Calculated maximum atomic spin moment and gap between filled and empty levels for point defects in crystals that contain iron

The following table covers 7 point defects in crystals that contain iron. It shows their calculated maximum atomic spin moment and gap between filled and empty levels, obtained with r2SCAN+rVV10 in the unnamed code.

```
crystal    crystal structure                               defect  max. spin moment of an atom (μB)  gap between filled and empty levels (eV)
FePS                  P2_1/c                               25% Si                               1.1                                      0.00
CrFeO3                   R-3  Fe-on-Cr antisite, cell of 40 atoms                               3.8                                      0.87
AlFeO3                   R32           Mn-doped, cell of 40 atoms                               3.8                                      0.44
LiLa2FeO6                R-3           Ca-doped, cell of 40 atoms                               2.4                                      0.00
La2AlFeO6                R-3  Fe-on-La antisite, cell of 40 atoms                               4.0                                      1.11
BiFeO3                   R3c           Ga-doped, cell of 40 atoms                               3.9                                      1.84
FeCu2SnS4               Fmm2           Ag-doped, cell of 32 atoms                               3.2                                      0.51
```

Compare the columns for gap between filled and empty levels and maximum atomic spin moment. Where the gap between filled and empty levels is larger, the maximum atomic spin moment is mostly larger too. Not every pair fits. Compare Ga-doped BiFeO3 (gap between filled and empty levels 1.84 eV, maximum atomic spin moment 3.9 μB) with the Fe-on-La antisite in La2AlFeO6 (gap between filled and empty levels 1.11 eV, maximum atomic spin moment 4.0 μB). The gap between filled and empty levels is larger for Ga-doped BiFeO3, and yet the maximum atomic spin moment is smaller.